Data on elastic constant C12, elastic constant C13, effective electron mass and longitudinal speed of sound for crystals of three elements

Calculations with PBE in VASP 6.6.1 give the elastic constant C12, elastic constant C13, effective electron mass and longitudinal speed of sound of 10 crystals of three elements, collected in the table.

| crystal | structure | C12 (GPa) | C13 (GPa) | electron mass (mₑ) | longitudinal speed of sound (km/s) |
|---|---|---|---|---|---|
| ScGa2N3 | P6_3mc | 101 | 95.05 | 0.2 | 7.045 |
| PtSn3S8 | R-3m | 21 | 19.38 | 0.5 | 4.002 |
| SnCO4 | I-4 | 13 | 33.29 | 0.6 | 3.888 |
| ScAlAs2 | P3m1 | 42 | 46.25 | 0.7 | 4.717 |
| GaInN2 | R-3m | 178 | 80.96 | 0.3 | 5.727 |
| NaAlO2 | R-3m | 90 | 38.60 | 0.4 | 8.572 |
| ScAl5N6 | R3 | 137 | 111.99 | 0.3 | 9.719 |
| CuAgBr2 | P3m1 | 26 | 28.29 | 0.1 | 2.873 |
| ZnGa2Se4 | I-4 | 25 | 27.76 | 0.1 | 3.724 |
| YAl4N5 | I4/m | 127 | 126.12 | 0.4 | 9.069 |

In most cases, the longitudinal speed of sound is higher where the elastic constant C13 is higher. The trend does not hold for GaInN2 and NaAlO2. Although the elastic constant C13 of GaInN2 is higher (80.96 GPa versus 38.60 GPa), its longitudinal speed of sound, 5.727 km/s, is lower than that of NaAlO2, 8.572 km/s. A further exception is CuAgBr2: its elastic constant C13 is higher than that of PtSn3S8 (28.29 GPa against 19.38 GPa), yet its longitudinal speed of sound is lower (2.873 km/s against 4.002 km/s). At the extremes of longitudinal speed of sound lie ScAl5N6, with 9.719 km/s, and CuAgBr2, with 2.873 km/s. The 4 crystals that contain aluminium have a mean longitudinal speed of sound of 8.019 km/s, the others one of 4.543 km/s.